# Calculated mean nearest-neighbour distance, formation energy and density, crystals that contain lithium

This table holds mean nearest-neighbour distance, formation energy and density of 8 crystals that contain lithium. None of it is measured. I calculated everything with PET-OMat-S in UPET. The mean atomic mass column comes straight from the formula.

```
crystal    structure  mean nearest-neighbour distance (Å)  mean atomic mass (u)  formation energy (eV/atom)  density (g/cm³)
LiMgSb        P6_3mc                               2.8560                  51.0                      -0.487              3.4
LiAlTe2         P3m1                               2.7777                  72.3                      -0.597              4.4
LiPd3     Cu3Au type                               2.7411                  81.5                      -0.277              9.3
Li2CeAs2       P-3m1                               2.7182                  60.8                      -0.988              4.6
LiNi2Sn      Heusler                               2.5935                  60.8                      -0.274              7.5
NaLi2S3         Amm2                               2.3927                  22.2                      -0.861              1.9
LiS            P-62m                               2.3627                  19.5                      -0.923              1.9
LiB         P6_3/mmc                               1.9371                   8.9                      -0.160              1.4
```

LiB has the highest formation energy in the table, -0.160 eV/atom. Li2CeAs2 has the lowest, -0.988 eV/atom. The mean nearest-neighbour distance does not track the formation energy here, as far as I can see.